# Computed band gap, mean nearest-neighbour distance, ionisation energy and electron affinity of films with (001) faces that contain chlorine

The table lists 9 films with (001) faces that contain chlorine with their band gap, mean nearest-neighbour distance, ionisation energy and electron affinity, calculated with r2SCAN in VASP.

| crystal | crystal structure | film | band gap (eV) | mean nearest-neighbour distance (Å) | ionisation energy (eV) | electron affinity (eV) |
|---|---|---|---|---|---|---|
| CsCl(001) | rock salt | 10.6 Å | 5.4 | 3.473 | 6.1 | 0.7 |
| BaCl2(001) | Pnma | 4.7 Å | 6.4 | 3.042 | 8.1 | 1.8 |
| TlCl(001) | rock salt | 19.0 Å | 3.2 | 2.996 | 5.7 | 2.5 |
| InCl(001) | Cmcm | 13.4 Å | 2.0 | 2.807 | 5.2 | 3.2 |
| NaCl(001) | rock salt | 8.4 Å | 5.9 | 2.768 | 7.0 | 1.1 |
| AgCl(001) | – | 8 Å, Ag at the surface | 1.5 | 2.725 | 5.5 | 4.0 |
| Na2AgCl3(001) | – | 8 Å, Na at the surface | 2.6 | 2.717 | 5.1 | 2.5 |
| Rb2CuBr2Cl2(001) | Cmce | 10.7 Å | 0.8 | 2.623 | 6.3 | 5.5 |
| CdCl2(001) | Pnnm | 7.8 Å | 3.5 | 2.523 | 8.1 | 4.6 |

Of all entries, Rb2CuBr2Cl2(001) has the largest electron affinity (5.5 eV) and CsCl(001) has the smallest (0.7 eV). Crystals with a larger electron affinity mostly have a smaller mean nearest-neighbour distance. TlCl(001) and NaCl(001) go against this tendency: TlCl(001) has the larger electron affinity (2.5 eV against 1.1 eV), yet its mean nearest-neighbour distance, 2.996 Å, is larger than that of NaCl(001), 2.768 Å.